The table below lists the effective electron mass and minimum direct gap of 9 crystals that contain gallium, all calculated with r2SCAN+D3(BJ) in GPAW. The atomic positions and cell shapes come from an earlier relaxation with PBEsol.

| crystal | structure | electron mass (mₑ) | minimum direct gap (eV) |
|---|---|---|---|
| AlGa7As5P3 | Cm | 0.1 | 1.5 |
| AlGa5P6 | P3m1 | 0.3 | 2.2 |
| GaBP2 | P3m1 | 0.3 | 1.3 |
| GaAlN2 | Pmc2_1 | 0.3 | 3.7 |
| AlGa3Sb2As2 | Pmm2 | 0.1 | 0.5 |
| GaAgTe2 | I-42d | 0.1 | 0.8 |
| Ga3InCd2O8 | R-3m | 0.2 | 2.0 |
| AlGaInAs3 | P3m1 | 0.1 | 0.7 |
| Al2Ga2SbAs3 | Amm2 | 0.2 | 0.7 |

No crystal in the table exceeds the minimum direct gap of GaAlN2, at 3.7 eV, and none falls below that of AlGa3Sb2As2, at 0.5 eV. There is a clear tendency here for a larger minimum direct gap to come with a larger effective electron mass.

Not every crystal fits. AlGa7As5P3 has a minimum direct gap of 1.5 eV and Al2Ga2SbAs3 one of 0.7 eV, so the minimum direct gap of AlGa7As5P3 is larger. Yet the effective electron mass of AlGa7As5P3 is smaller: 0.1 mₑ against 0.2 mₑ. On average, the minimum direct gap is 0.8 eV for the 4 crystals that contain arsenic and 2.0 eV for the others.